Values of band gap and maximum atomic spin moment for crystals that contain manganese

The 11 crystals that contain manganese below are listed with their band gap and maximum atomic spin moment, computed by HSE06 in VASP. Before the calculations reported here, each structure was relaxed using PBEsol. The mean atomic mass is not a calculated result. It follows from the chemical formula.

```
crystal    structure  band gap (eV)  max. spin moment of an atom (μB)  mean atomic mass (u)
Mn3SnN         Pm-3m          0.000                             3.297                    60
MnZnS2            Cm          3.209                             4.352                    46
Nb2MnO6     P4_2/mnm          1.820                             4.485                    37
Cs2MnH5F        I4mm          4.001                             3.182                    38
MnNi3F8         P2/m          4.144                             4.613                    32
LaEuMn2O6     P4/mmm          0.000                             6.456                    50
La2MnNiO6        R-3          2.535                             3.073                    49
CsMnAs        P4/nmm          0.000                             4.098                    88
MnSe2           Pa-3          0.000                             1.192                    71
NaMnAs        P4/nmm          1.529                             4.097                    51
MnS           Cmc2_1          3.524                             4.321                    43
```

The table shows a broad inverse relation between mean atomic mass and band gap: a higher mean atomic mass usually accompanies a smaller band gap. Counter to this, MnZnS2 combines a higher mean atomic mass than Nb2MnO6 (46 u against 37 u) with a larger band gap (3.209 eV against 1.820 eV).